Maximum atomic spin moment and density of states near the Fermi level of selected point defects in crystals that contain titanium

Calculated values of maximum atomic spin moment and density of states near the Fermi level are tabulated for 14 point defects in crystals that contain titanium. The method is LDA and the program SIESTA. All structures were first relaxed using PBE.

| crystal | crystal structure | defect | max. spin moment of an atom (μB) | DOS within 0.4 eV of the Fermi level (states/eV per atom) |
|---|---|---|---|---|
| TiCrCo4 | F-43m | Ti-on-Co antisite, cell of 24 atoms | 2.293 | 1.6 |
| Ti2CuS4 | spinel | Fe-doped, cell of 28 atoms | 2.808 | 0.6 |
| TiAl4Cu | P4/nmm | V-doped, cell of 24 atoms | 0.007 | 0.7 |
| Ti4Co7Ge6 | Im-3m | 14.3% Au | 0.004 | 0.8 |
| TiVO4 | Pc | O interstitial, cell of 37 atoms | 0.994 | 0.4 |
| TiCdNiTe4 | – | Cd vacancy, sheet, cell of 27 atoms | 0.012 | 0.9 |
| LiTi2O4 | spinel | Fe-doped, cell of 28 atoms | 3.325 | 0.5 |
| Ti2FeCo | P4/mmm | 25% Mn | 0.005 | 0.7 |
| Ti2VWO8 | Cmm2 | O vacancy (site 1 of 4), cell of 23 atoms | 1.788 | 0.5 |
| Ba2TiRuO6 | P4/mmm | Bi-doped, cell of 40 atoms | 0.199 | 0.5 |
| TiIr2RuO8 | Pmmm | Ru-on-Ir antisite (site 2 of 2), cell of 24 atoms | 0.001 | 0.5 |
| ZrTiVN3 | P3m1 | N vacancy (next to 3 Ti and 3 V), cell of 23 atoms | 0.087 | 0.5 |
| TiCoSi | P-62m | As-doped, cell of 27 atoms | 0.001 | 0.8 |
| Ti3WO8 | Cmmm | Cl-doped, cell of 24 atoms | 0.002 | 0.4 |

The maximum atomic spin moment does not follow the density of states near the Fermi level in any evident way in these data.